# Crystals that contain nitrogen, calculated band gap, volume per atom and effective electron mass

The table lists 9 crystals that contain nitrogen with their band gap, volume per atom and effective electron mass, calculated with rVV10 in the unnamed plane-wave code.

\begin{tabular}{lrrrr}
\hline
crystal & structure & band gap (eV) & volume per atom (Å³) & electron mass (mₑ) \\
\hline
C8NCl4 & P-1 & 1.1 & 15.62 & 3.3 \\
TeH5C5N3 & P-1 & 1.0 & 12.05 & 1.3 \\
H7C11N & P2\_1/c & 2.0 & 9.11 & 1.5 \\
GaInBN3 & Amm2 & 0.4 & 13.12 & 0.2 \\
ZnCN2 & R-3m & 1.9 & 11.01 & 0.6 \\
AlGaBN3 & P-3m1 & 1.4 & 13.92 & 0.3 \\
Al2GaB3N6 & P-6m2 & 0.9 & 12.81 & 0.8 \\
H5C5SN3 & P-1 & 1.8 & 10.48 & 2.4 \\
H5C5N3O & P-1 & 2.1 & 9.34 & 2.1 \\
\hline
\end{tabular}

Band gap: maximum for H5C5N3O (2.1 eV), minimum for GaInBN3 (0.4 eV). Crystals with a larger band gap mostly have a smaller volume per atom.

An exception is C8NCl4: its band gap is larger than that of GaInBN3 (1.1 eV against 0.4 eV), yet its volume per atom is larger (15.62 Å³ against 13.12 Å³). Mean band gap: 0.9 eV for the 3 crystals that contain boron, 1.6 eV for all others.

Whether each of these crystals can actually be made is not established by such calculations, and some are known only on paper.